For 9 crystals that contain silver, the maximum atomic spin moment, Fermi velocity and density were calculated with the unnamed code at the PBE level and are given in the table.

| crystal | structure | max. spin moment of an atom (μB) | mean Fermi velocity (×10⁵ m/s) | density (g/cm³) |
|---|---|---|---|---|
| NiAgO2 | R-3m | 0.7 | 2.3 | 7.0 |
| NiAgAuPd | Cm | 0.5 | 2.7 | 12.6 |
| NiAg2Ru | P4/mmm | 1.3 | 2.8 | 10.3 |
| NiCuAgPd | Cm | 0.4 | 2.8 | 9.9 |
| CoAgPdPt | Pmmm | 2.1 | 2.8 | 12.9 |
| CoAg | R-3m | 1.9 | 3.6 | 9.5 |
| Co2CuAg | P4mm | 1.7 | 3.7 | 9.3 |
| AlCoAg2 | R-3m | 1.9 | 3.9 | 8.0 |
| GdAgHgPt | F-43m | 7.0 | 6.1 | 13.0 |

The highest Fermi velocity in the table is that of GdAgHgPt, 6.1 ×10⁵ m/s, and the lowest is that of NiAgO2, 2.3 ×10⁵ m/s. For most crystals in the table, a higher Fermi velocity corresponds to a larger maximum atomic spin moment. One exception is Co2CuAg. Its Fermi velocity is higher than that of CoAgPdPt (3.7 ×10⁵ m/s against 2.8 ×10⁵ m/s), but its maximum atomic spin moment, 1.7 μB, is smaller than that of CoAgPdPt, 2.1 μB. Averaged over the 4 crystals that contain nickel, the Fermi velocity is 2.6 ×10⁵ m/s, compared with 4.0 ×10⁵ m/s for the remaining crystals.